**Maximum gap near the Fermi level and maximum atomic spin moment for a set of point defects in crystals that contain oxygen**

For 8 point defects in crystals that contain oxygen, the maximum gap near the Fermi level and maximum atomic spin moment were calculated with rSCAN using VASP 6.6.1. The results are collected in the following table. The geometries were not relaxed in these calculations but taken from an earlier relaxation with r2SCAN.

| crystal | crystal structure | defect | max. gap near the Fermi level (eV) | max. spin moment of an atom (μB) |
|---|---|---|---|---|
| WSnO4 | P2_13 | Al-doped, cell of 24 atoms | 1.91 | 0.226 |
| Sr2In2O5 | Ima2 | P-doped, cell of 36 atoms | 0.92 | 0.367 |
| HfO2 | I4_1/amd | Hf vacancy, cell of 29 atoms | 3.74 | 0.624 |
| Ge3SnO8 | P2 | Ge vacancy (site 1 of 3), cell of 23 atoms | 1.50 | 0.641 |
| ZrO2 | P4_2/nmc | Zr vacancy, cell of 23 atoms | 2.65 | 0.681 |
| ZrHf3O8 | Amm2 | Nb-doped, cell of 24 atoms | 3.32 | 0.765 |
| BiVO4 | I4_1/a | Zr-doped, cell of 24 atoms | 1.70 | 0.863 |
| Fe2Se3O9 | P6_3/m | O interstitial, cell of 29 atoms | 1.12 | 4.108 |

Of the crystals in the table, the Hf vacancy in HfO2 has the largest maximum gap near the Fermi level (3.74 eV) and P-doped Sr2In2O5 the smallest (0.92 eV). The table does not suggest any clear connection between the maximum gap near the Fermi level and the maximum atomic spin moment.